### Density and volume per atom of crystals of space group R3m

The table below lists the density and volume per atom of 8 crystals of space group R3m, calculated with GFN1-xTB in tblite. Mean atomic masses were not computed in this study but derived from the formulas.

| crystal | mean atomic mass (u) | density (g/cm³) | volume per atom (Å³) |
|---|---|---|---|
| In4SbAsP2 | 89.74 | 5.203 | 28.6 |
| Si3Ge3PbC | 65.17 | 5.100 | 21.2 |
| In4SbP3 | 84.25 | 4.952 | 28.2 |
| AlGa3BAs5 | 62.16 | 4.767 | 21.7 |
| Ga2In2AsP3 | 67.12 | 4.563 | 24.4 |
| AlIn3AsP3 | 67.41 | 4.456 | 25.1 |
| Si3GeC4 | 25.62 | 3.693 | 11.5 |
| GaAlP2 | 39.66 | 3.002 | 21.9 |

In this set, a higher mean atomic mass generally comes with a higher density, although the relation is not strict. Compare AlIn3AsP3 and Si3Ge3PbC. The mean atomic mass of AlIn3AsP3 (67.41 u) is higher than that of Si3Ge3PbC (65.17 u), but the density of AlIn3AsP3 (4.456 g/cm³) is lower than that of Si3Ge3PbC (5.100 g/cm³). One might expect AlIn3AsP3 to be denser than Si3Ge3PbC, since its atoms are heavier. They also take up more room, however (25.1 Å³ per atom against 21.2 Å³), and this outweighs the extra mass.